Table of mean nearest-neighbour distance and band gap: crystals of space group I-4m2

The following 20 crystals of space group I-4m2 were calculated with HSE06 in the unnamed code, and the table reports their mean nearest-neighbour distance and band gap. The mean atomic mass given in the table is derived from the composition alone.

| crystal | mean atomic mass (u) | mean nearest-neighbour distance (Å) | band gap (eV) |
|---|---|---|---|
| SrTaNiAs2 | 95.4 | 2.661 | 0.00 |
| Ga3As2P | 65.0 | 2.420 | 1.73 |
| Al2CuAsTe2 | 74.6 | 2.534 | 1.73 |
| LiIn2BiS2 | 84.9 | 2.559 | 0.00 |
| BaMgIn3 | 101.2 | 3.078 | 0.00 |
| Mg5Te4S | 66.4 | 2.704 | 3.03 |
| TiSnO4 | 38.4 | 1.978 | 4.01 |
| Al2CuAsSe2 | 58.4 | 2.433 | 1.83 |
| Zr4CN2 | 57.8 | 2.253 | 0.00 |
| LuScV2O8 | 37.5 | 1.778 | 4.40 |
| Ga3SbAs2 | 80.1 | 2.509 | 0.80 |
| Mg2Cd3Te5 | 102.4 | 2.816 | 2.13 |
| Mg2CdHg2Te5 | 120.0 | 2.815 | 1.26 |
| ZnCd4Te4Se | 110.4 | 2.744 | 1.47 |
| Cd3Hg2SeS4 | 94.6 | 2.567 | 1.01 |
| Ti2SiGeO8 | 27.0 | 1.722 | 4.42 |
| Al2CuAsS2 | 42.8 | 2.330 | 2.02 |
| LuScNb2O8 | 44.5 | 1.887 | 5.30 |
| SrCuPdGe2 | 80.6 | 2.678 | 0.00 |
| MgZn2Hg2Te5 | 119.4 | 2.738 | 1.12 |

Among the crystals listed, BaMgIn3 has the largest mean nearest-neighbour distance, at 3.078 Å, while Ti2SiGeO8 has the smallest, at 1.722 Å. Taken as a whole, the entries with a larger mean nearest-neighbour distance also show a higher mean atomic mass in most cases. One departure concerns Mg5Te4S and LiIn2BiS2. The mean nearest-neighbour distance is 2.704 Å for Mg5Te4S and 2.559 Å for LiIn2BiS2, while the mean atomic mass is 66.4 u and 84.9 u respectively, so the mean atomic mass of Mg5Te4S is lower despite the larger mean nearest-neighbour distance. Mg5Te4S and ZnCd4Te4Se have nearly the same mean nearest-neighbour distance (2.704 Å and 2.744 Å) but clearly different mean atomic masses (66.4 u and 110.4 u).